For 8 crystals that contain chlorine, the densities of states near the Fermi level were calculated with PBE using Quantum ESPRESSO, and the results are given in the following table. Before these calculations, the structures had been relaxed using PBEsol. The mean atomic mass was determined from the chemical formula and not from the calculations.

```
crystal            structure  mean atomic mass (u)  DOS within 0.2 eV of the Fermi level (states/eV per atom)
Ti2NCl                 P-3m1                 36.30                                                      0.715
Mn2NCl                 P-4m2                 39.83                                                      0.654
ZrNbCl6                Fm-3m                 49.60                                                      0.640
K2OsBr3Cl3              Fmm2                 68.28                                                      0.527
Y2PBrCl2                Pmmm                 59.93                                                      0.252
Y2PICl2                 Pmmm                 67.76                                                      0.231
Au2BrCl                 Amm2                127.32                                                      0.193
KHgCl3      cubic perovskite                 69.21                                                      0.089
```

The density of states near the Fermi level and the mean atomic mass generally moved in opposite directions: a higher density of states near the Fermi level mostly went with a lower mean atomic mass. One exception was K2OsBr3Cl3, whose density of states near the Fermi level of 0.527 states/eV per atom was higher than the 0.252 states/eV per atom of Y2PBrCl2, while its mean atomic mass, 68.28 u, was higher than that of Y2PBrCl2, 59.93 u. No crystal in the table exceeded Ti2NCl in density of states near the Fermi level (0.715 states/eV per atom), and none fell below KHgCl3 (0.089 states/eV per atom).